**Calculated minimum direct gaps for crystals of three elements**

Using PBE0 in VASP 6.6.1, we computed the minimum direct gaps of 7 crystals of three elements. The table summarizes these results. All structures had been relaxed with PBEsol before these calculations. The mean atomic mass follows from the composition. It is not an output of the calculations.

| crystal | structure | minimum direct gap (eV) | mean atomic mass (u) |
|---|---|---|---|
| HfSiO4 | Cmmm | 4.3 | 45 |
| Sc3GaN4 | P-43m | 4.1 | 33 |
| YAlO3 | P3m1 | 5.5 | 33 |
| Zn3BeS4 | R3m | 4.6 | 42 |
| AlIn4P5 | R3m | 2.4 | 64 |
| Mg2TiO4 | spinel | 7.1 | 23 |
| HfSi3O8 | C2/m | 6.1 | 33 |

At 7.1 eV, Mg2TiO4 shows the largest minimum direct gap of the set. AlIn4P5 shows the smallest, with 2.4 eV. Crystals with a larger minimum direct gap tend to have a lower mean atomic mass. The trend is not strict. The trend does not hold for Zn3BeS4 and Sc3GaN4. Zn3BeS4 has a minimum direct gap of 4.6 eV, which is larger than the 4.1 eV of Sc3GaN4. Its mean atomic mass of 42 u is still higher than the 33 u of Sc3GaN4.